Below are calculated values of the minimum direct gap and effective hole mass for 7 crystals that contain oxygen. The method throughout was LDA, run in CP2K 2026.2. The geometries used here come from an earlier relaxation with r2SCAN.

| crystal | structure | minimum direct gap (eV) | hole mass (mₑ) |
|---|---|---|---|
| ZnSnO3 | R-3 | 1.44 | 2.08 |
| Ga2CdO4 | spinel | 1.75 | 1.49 |
| Mg4Zn3O7 | R-3m | 2.28 | 1.16 |
| Mg4Cd3O7 | Imm2 | 1.06 | 1.33 |
| Mg2Sb2O7 | C2/m | 2.39 | 3.05 |
| ZrSO | P4/nmm | 0.77 | 0.46 |
| MgZrTiO5 | Amm2 | 3.17 | 2.88 |

The largest minimum direct gap in the table belongs to MgZrTiO5 (3.17 eV), and the smallest to ZrSO (0.77 eV). There is a general tendency in the table for a larger minimum direct gap to go with a larger effective hole mass, although it does not hold for every pair.

Mg4Zn3O7 goes against this: its minimum direct gap is larger than that of ZnSnO3 (2.28 eV against 1.44 eV), yet its effective hole mass is smaller (1.16 mₑ against 2.08 mₑ). Averaged over the 4 crystals that contain magnesium, the minimum direct gap is 2.23 eV. For the remainder the average is 1.32 eV.